Maximum atomic spin moment and volume per atom of crystals of space group P2_1

Calculations with PBE+U in VASP provide the maximum atomic spin moment and volume per atom of 12 crystals of space group P2_1, which are given in the table below. The mean atomic mass follows from the formula and is therefore not a calculated result. Calculations such as these say nothing about whether each crystal can be made, and some of the crystals exist only on paper.

| crystal | mean atomic mass (u) | max. spin moment of an atom (μB) | volume per atom (Å³) |
|---|---|---|---|
| CrAgOF3 | 38.8 | 2.7 | 13.23 |
| MgCr3NiO8 | 28.2 | 2.2 | 10.71 |
| Sr2CrAl3O8 | 31.2 | 2.9 | 14.27 |
| CrAsPO7 | 27.0 | 2.2 | 13.70 |
| Fe5O2F8 | 30.9 | 4.3 | 12.20 |
| RbNiSO4 | 34.3 | 1.0 | 16.93 |
| SrGdFe4O7 | 44.6 | 6.8 | 14.15 |
| LiFeP2O7 | 21.5 | 4.4 | 12.20 |
| Ca2Mn2SiO7 | 27.5 | 3.8 | 13.00 |
| GdHfF7 | 52.1 | 6.8 | 16.37 |
| LiVP2O7 | 21.1 | 1.9 | 12.36 |
| VZnTlO4 | 55.0 | 0.0 | 17.70 |

Of the crystals listed, VZnTlO4 has the largest volume per atom, 17.70 Å³, and MgCr3NiO8 the smallest, 10.71 Å³. On the whole, the crystals with the larger volume per atom are also those with the higher mean atomic mass. CrAsPO7 and Fe5O2F8 form an exception: with volume per atom values of 13.70 Å³ and 12.20 Å³, the mean atomic mass of CrAsPO7 (27.0 u) is lower than that of Fe5O2F8 (30.9 u). A further exception is found when LiVP2O7 is compared with MgCr3NiO8: LiVP2O7 has the larger volume per atom (12.36 Å³ against 10.71 Å³), yet its mean atomic mass is lower than that of MgCr3NiO8 (21.1 u against 28.2 u).